The table below gives calculated values of the mean nearest-neighbour distance and density for 16 crystals that contain lithium. All calculations used PBEsol as implemented in GPAW.

| crystal | structure | mean nearest-neighbour distance (Å) | density (g/cm³) |
|---|---|---|---|
| LiS | P-62m | 2.36 | 1.967 |
| LiZn | I4_1/amd | 2.63 | 4.296 |
| K2LiInCl6 | P4/mmm | 2.63 | 2.596 |
| LiCdAg2 | Heusler | 2.80 | 8.255 |
| LiGaS2 | P-3m1 | 2.50 | 3.592 |
| Li8Cd4Pd3Sn | Pm-3m | 2.68 | 6.327 |
| LiAlSe2 | I-42d | 2.44 | 3.448 |
| K3Li | Fm-3m | 4.15 | 0.937 |
| Li2AlGa2Ge | P1 | 2.62 | 3.985 |
| LiPb | WC type | 3.02 | 7.751 |
| Na3LiZn2S4 | Imm2 | 2.47 | 2.864 |
| Li2Al2SeS3 | C2 | 2.32 | 2.455 |
| KLi | CsCl type | 3.86 | 0.864 |
| Li4GaIn2Bi | R-3m | 2.82 | 5.854 |
| LiI | rock salt | 2.96 | 4.292 |
| LiAuB2C2 | P-3m1 | 1.89 | 6.712 |

The density and the mean nearest-neighbour distance do not appear to be related in any systematic way here. K3Li shows the largest mean nearest-neighbour distance in the set, 4.15 Å, and LiAuB2C2 the smallest, 1.89 Å.

Not all of these crystals are necessarily accessible, since calculations of this kind do not address whether they can be made, and some exist only on paper.